Crystals of space group Fd-3m that contain oxygen: band gap and formation energy

Here are calculated values for 11 crystals of space group Fd-3m that contain oxygen, covering band gap and formation energy, obtained with PBE using Quantum ESPRESSO.

```
crystal,band gap (eV),formation energy (eV/atom)
La2Zr2O7,4.0,-3.51
Y2Ti2O7,2.8,-3.34
Y2Ge2O7,3.0,-2.57
Fe3O4,0.0,-1.30
LiNiO2,0.0,-1.27
Co3O4,0.3,-1.02
Hg2Ru2O7,0.0,-0.69
Hg2Ir2O7,0.0,-0.58
Hg2Pt2O7,0.0,-0.41
Ru3O4,0.0,-0.38
AuO2,0.0,0.32
```

The formation energy is highest for AuO2, at 0.32 eV/atom, and lowest for La2Zr2O7, at −3.51 eV/atom. Crystals with a larger band gap tend to have a lower formation energy, though the trend is not strict. The trend breaks for Co3O4 relative to Fe3O4, where a larger band gap (0.3 eV rather than 0.0 eV) comes with a formation energy that is higher, namely −1.02 eV/atom rather than −1.30 eV/atom.

Keep in mind that PBE tends to give band gaps smaller than those measured.